## Table of surface energy, mean nearest-neighbour distance, ionisation energy and band gap: films that contain magnesium

For 8 films that contain magnesium, the following table gives the surface energy, mean nearest-neighbour distance, ionisation energy and band gap. All values were calculated with PBE, using VASP 6.6.1.

<table>
<tr><th>crystal</th><th>crystal structure</th><th>film</th><th>surface energy (J/m²)</th><th>mean nearest-neighbour distance (Å)</th><th>ionisation energy (eV)</th><th>band gap (eV)</th></tr>
<tr><td>MgF2(100)</td><td>rutile</td><td>4.7 Å</td><td>0.66</td><td>1.934</td><td>9.43</td><td>6.36</td></tr>
<tr><td>MgZnF4(100)</td><td>Cmmm</td><td>6.7 Å</td><td>0.41</td><td>1.979</td><td>9.16</td><td>4.34</td></tr>
<tr><td>MgO(110)</td><td>zinc blende</td><td>11.4 Å</td><td>1.32</td><td>1.954</td><td>5.49</td><td>2.82</td></tr>
<tr><td>Mg4CdSe5(11-20)</td><td>R3m</td><td>8.5 Å</td><td>0.40</td><td>2.548</td><td>6.06</td><td>2.27</td></tr>
<tr><td>MgSiAs2(010)</td><td>Pna2_1</td><td>4.2 Å</td><td>0.48</td><td>2.359</td><td>5.53</td><td>1.40</td></tr>
<tr><td>KMgSb(100)</td><td>P4/nmm</td><td>19.4 Å</td><td>0.41</td><td>3.124</td><td>3.64</td><td>1.02</td></tr>
<tr><td>BaMg2Sb2(10-11)</td><td>P-3m1</td><td>11.2 Å</td><td>0.63</td><td>2.945</td><td>4.61</td><td>0.81</td></tr>
<tr><td>MgAl2N2(11-20)</td><td>R-3m</td><td>7.6 Å</td><td>1.80</td><td>1.928</td><td>3.95</td><td>0.55</td></tr>
</table>

No crystal in the table exceeds MgAl2N2(11-20) in surface energy, which reaches 1.80 J/m² there, and none falls below Mg4CdSe5(11-20), at 0.40 J/m². On the whole, the surface energy is lower where the mean nearest-neighbour distance is larger, though the tendency is not without exceptions.

Not every pair fits, however. For BaMg2Sb2(10-11) and MgZnF4(100) the mean nearest-neighbour distance is 2.945 Å and 1.979 Å, and the surface energy is 0.63 J/m² and 0.41 J/m², so the larger mean nearest-neighbour distance here goes with the higher surface energy. The mean nearest-neighbour distance of MgF2(100) (1.934 Å) is close to that of MgO(110) (1.954 Å). Their surface energy, however, differs clearly: 0.66 J/m² against 1.32 J/m².